The formation energy and mean nearest-neighbour distance of 13 crystals that contain iron are given in the table below. None of these values is measured: each was calculated with r2SCAN+rVV10 in the unnamed plane-wave code.

| crystal | formation energy (eV/atom) | mean nearest-neighbour distance (Å) |
|---|---|---|
| Cr3Fe3Ir2 (P-6m2) | 0.2510 | 2.4527 |
| Nb2Fe3Mo (R-3m) | 0.2059 | 2.5227 |
| Fe7Ru (Fm-3m) | 0.1526 | 2.6001 |
| MnFe7 (Fm-3m) | 0.1181 | 2.5931 |
| Fe7Ni2 (P-31m) | 0.0369 | 2.4835 |
| ThFe2H2 (P6/mmm) | -0.0861 | 2.0201 |
| Al5Fe3 (P4/mmm) | -0.2108 | 2.4349 |
| FeSi (P2_13) | -0.3042 | 2.2509 |
| FeS (P4/nmm) | -0.3651 | 2.1460 |
| Ga2Fe2O5 (P-3m1) | -1.7018 | 1.9325 |
| ScFe2BiO6 (R3) | -2.0779 | 2.0021 |
| Sr2FeO3 (Immm) | -2.5346 | 2.1565 |
| LaScFeBiO6 (R3) | -2.6922 | 2.0817 |

Crystals whose formation energy is higher mostly turn out to have a larger mean nearest-neighbour distance as well. Cr3Fe3Ir2 and MnFe7 are a case where the tendency fails, since Cr3Fe3Ir2 has the higher formation energy (0.2510 eV/atom compared with 0.1181 eV/atom) but a mean nearest-neighbour distance that is smaller (2.4527 Å compared with 2.5931 Å). Likewise, ThFe2H2 has a higher formation energy than Sr2FeO3 (-0.0861 eV/atom and -2.5346 eV/atom respectively), but the mean nearest-neighbour distance of ThFe2H2 is smaller, with 2.0201 Å against 2.1565 Å. Of the crystals in the table, Cr3Fe3Ir2 has the highest formation energy (0.2510 eV/atom) and LaScFeBiO6 has the lowest formation energy (-2.6922 eV/atom). Taking the 4 crystals that contain oxygen on their own gives a mean formation energy of -2.2516 eV/atom, while the rest of the table averages -0.0224 eV/atom.